# Results for cadmium-doped crystals: distance to the site's neighbours and change in volume per atom

Listed below are the calculated distance to the site's neighbours and change in volume per atom of 12 cadmium-doped crystals. All values come from SevenNet-0+D3(BJ) calculations carried out in SevenNet.

```
crystal     crystal structure                                                              defect  mean distance to neighbours (Å)  change in volume (%)
ScInCu2O4               P-3m1  Cd-doped, −1% biaxial strain in the (0001) plane, cell of 32 atoms                           2.2689                  0.16
AlAgO2                   R-3m                                          Cd-doped, cell of 28 atoms                           2.2297                  4.65
Sc2TaNbO8                  P2                                          Cd-doped, cell of 24 atoms                           2.2696                  3.32
MgZnSiO4           I2_12_12_1                                          Cd-doped, cell of 28 atoms                           2.1780                  2.67
BiSb3Te5Se                R3m                                          Cd-doped, cell of 30 atoms                           3.0307                 -0.66
Bi2BrClO2                Imma                                          Cd-doped, cell of 24 atoms                           2.3822                  0.27
NaGaS2                  I-42d                                          Cd-doped, cell of 32 atoms                           2.6404                  0.23
LaSc2AlO6                  R3                                          Cd-doped, cell of 40 atoms                           2.3244                  2.65
AgNO2                    Imm2                                          Cd-doped, cell of 32 atoms                           2.4117                  2.97
Ga5InP6                  Pmm2                                          Cd-doped, cell of 24 atoms                           2.5136                  2.22
Sc2GaInN4              P2_1/m                                          Cd-doped, cell of 32 atoms                           2.3268                  2.15
Ga2HgSe4                  I-4                                          Cd-doped, cell of 35 atoms                           2.6537                  0.14
```

Crystals with a larger distance to the site's neighbours tend to have a smaller change in volume per atom. An exception is found in Cd-doped AgNO2 and Cd-doped ScInCu2O4: although the distance to the site's neighbours of Cd-doped AgNO2 is larger (2.4117 Å against 2.2689 Å), its change in volume per atom is larger than that of Cd-doped ScInCu2O4 (2.97 % against 0.16 %).